**Listing of density of states near the Fermi level and formation energy for crystals of space group Fm-3m**

We calculate density of states near the Fermi level and formation energy for 7 crystals of space group Fm-3m with PBEsol, using VASP 6.6.1, and list them below. The formula alone fixes the mean atomic mass, so no calculation enters that column.

```json
[
  {"crystal": "Pr2TiCoO6", "mean atomic mass (u)": 48, "DOS within 0.2 eV of the Fermi level (states/eV per atom)": 1.9, "formation energy (eV/atom)": -2.817},
  {"crystal": "Cs2TlWF6", "mean atomic mass (u)": 77, "DOS within 0.2 eV of the Fermi level (states/eV per atom)": 1.6, "formation energy (eV/atom)": -2.137},
  {"crystal": "Rb2TlWF6", "mean atomic mass (u)": 67, "DOS within 0.2 eV of the Fermi level (states/eV per atom)": 1.6, "formation energy (eV/atom)": -2.089},
  {"crystal": "K2TlWF6", "mean atomic mass (u)": 58, "DOS within 0.2 eV of the Fermi level (states/eV per atom)": 1.5, "formation energy (eV/atom)": -2.052},
  {"crystal": "Na2TlWF6", "mean atomic mass (u)": 55, "DOS within 0.2 eV of the Fermi level (states/eV per atom)": 1.5, "formation energy (eV/atom)": -1.888},
  {"crystal": "Rb2GaAuH6", "mean atomic mass (u)": 44, "DOS within 0.2 eV of the Fermi level (states/eV per atom)": 0.1, "formation energy (eV/atom)": -0.074},
  {"crystal": "ZnHg3", "mean atomic mass (u)": 167, "DOS within 0.2 eV of the Fermi level (states/eV per atom)": 0.3, "formation energy (eV/atom)": 0.106}
]
```

The density of states near the Fermi level ranges from 0.1 states/eV per atom for Rb2GaAuH6 to 1.9 states/eV per atom for Pr2TiCoO6. A higher formation energy mostly comes with a lower density of states near the Fermi level. Exceptions exist, among them ZnHg3 and Rb2GaAuH6. The formation energy of ZnHg3 is higher (0.106 eV/atom versus -0.074 eV/atom), while its density of states near the Fermi level is higher (0.3 states/eV per atom versus 0.1 states/eV per atom). Crystals that contain tungsten (4 in the table) average 1.6 states/eV per atom in density of states near the Fermi level, against 0.8 states/eV per atom for the others.